Table of band gaps on the k-point mesh for crystals of four elements

We calculate the band gaps on the k-point mesh of 9 crystals of four elements with PBE+U, using VASP 6.6.1, and collect the results in the table below. Gaps under 0.1 eV are given as zero. Unlike the other columns, the mean atomic mass comes from the chemical formula, not from a calculation.

| crystal | structure | mean atomic mass (u) | gap on the k-point mesh (eV) |
|---|---|---|---|
| NiPb2AsO6 | I4/mmm | 64.40 | 0.0 |
| Sr3NbV2O9 | P1 | 40.11 | 0.8 |
| EuRu2GeC | Cmcm | 87.75 | 0.0 |
| CaV2PbO6 | Amm2 | 44.52 | 1.6 |
| Sr3Ta2MnO9 | P-3m1 | 54.91 | 1.9 |
| Li4Cr3Ni3O12 | F222 | 25.08 | 0.0 |
| Mn4Cr3CdO12 | R-3 | 34.01 | 0.1 |
| RbK2VO3 | P2_13 | 37.51 | 1.7 |
| Zn3FeNi3O8 | R-3m | 37.07 | 0.0 |

RbK2VO3 and Zn3FeNi3O8 have nearly the same mean atomic mass (37.51 u and 37.07 u) but clearly different band gaps on the k-point mesh: 1.7 eV and 0.0 eV. Knowing the mean atomic mass of a crystal here tells you little about its band gap on the k-point mesh. If you average the band gap on the k-point mesh over the 3 crystals that contain vanadium, you get 1.4 eV. For the remaining crystals you get 0.3 eV.